**The elastic constant C11, volume per atom and bulk modulus of crystals of three elements from calculation**

We calculated the elastic constant C11, volume per atom and bulk modulus of 10 crystals of three elements with PBEsol in VASP and list the results below. The mean atomic mass is independent of the calculations, being determined by the formula.

```json
[
  {"crystal": "Ba3GeO", "structure": "Pm-3m", "mean atomic mass (u)": 100.1, "C11 (GPa)": 84, "volume per atom (Å³)": 29.821, "bulk modulus (GPa)": 42},
  {"crystal": "NaHgSb", "structure": "P6_3/mmc", "mean atomic mass (u)": 115.1, "C11 (GPa)": 92, "volume per atom (Å³)": 28.591, "bulk modulus (GPa)": 28},
  {"crystal": "Cd2TeS", "structure": "R-3m", "mean atomic mass (u)": 96.1, "C11 (GPa)": 98, "volume per atom (Å³)": 23.345, "bulk modulus (GPa)": 67},
  {"crystal": "Ge3SnTe4", "structure": "R-3m", "mean atomic mass (u)": 105.9, "C11 (GPa)": 103, "volume per atom (Å³)": 27.012, "bulk modulus (GPa)": 53},
  {"crystal": "CaPbF4", "structure": "R-3m", "mean atomic mass (u)": 53.9, "C11 (GPa)": 111, "volume per atom (Å³)": 15.196, "bulk modulus (GPa)": 81},
  {"crystal": "Al2AsP", "structure": "I-42d", "mean atomic mass (u)": 40.0, "C11 (GPa)": 118, "volume per atom (Å³)": 21.647, "bulk modulus (GPa)": 79},
  {"crystal": "LaAlSe3", "structure": "cubic perovskite", "mean atomic mass (u)": 80.6, "C11 (GPa)": 126, "volume per atom (Å³)": 23.237, "bulk modulus (GPa)": 74},
  {"crystal": "MgZn2Se3", "structure": "P-3m1", "mean atomic mass (u)": 65.3, "C11 (GPa)": 130, "volume per atom (Å³)": 19.006, "bulk modulus (GPa)": 76},
  {"crystal": "AlB2As3", "structure": "I-4m2", "mean atomic mass (u)": 45.6, "C11 (GPa)": 223, "volume per atom (Å³)": 16.457, "bulk modulus (GPa)": 109},
  {"crystal": "Hf2GaC", "structure": "P6_3/mmc", "mean atomic mass (u)": 109.7, "C11 (GPa)": 312, "volume per atom (Å³)": 15.893, "bulk modulus (GPa)": 152}
]
```

Ordered by elastic constant C11, the crystals fall roughly into the same order of bulk modulus. The trend does not hold for LaAlSe3 relative to CaPbF4. The elastic constant C11 is higher for LaAlSe3 (126 GPa) than for CaPbF4 (111 GPa), while the bulk modulus is lower for LaAlSe3 (74 GPa) than for CaPbF4 (81 GPa). The elastic constant C11 ranges from 84 GPa for Ba3GeO to 312 GPa for Hf2GaC.